### Table of densities of states near the Fermi level, crystals that contain selenium

For 9 crystals that contain selenium, densities of states near the Fermi level were calculated with LDA, using VASP. The results are tabulated below. Structures were relaxed beforehand with r2SCAN+D3(BJ). Mean atomic mass follows directly from composition and needs no calculation.

```
crystal,structure,DOS within 0.2 eV of the Fermi level (states/eV per atom),mean atomic mass (u)
Pt3Te4Se2,Cm,0.357,139.29
Pt3Te4Se2,C2/m,0.327,139.29
ZrHfTe2Se2,P2/m,0.176,113.81
TaSe2,P6_3/mmc,0.840,112.96
Nb2PdSe2S4,C2/m,0.181,64.27
HfTiSe2S2,P2/m,0.138,74.74
GaAgSeS,P-6m2,0.451,72.16
HfSnTe2Se2,Pm,0.241,118.39
NbMoSeS3,P3m1,0.456,60.67
```

Within these crystals, mean atomic mass says little about density of states near the Fermi level.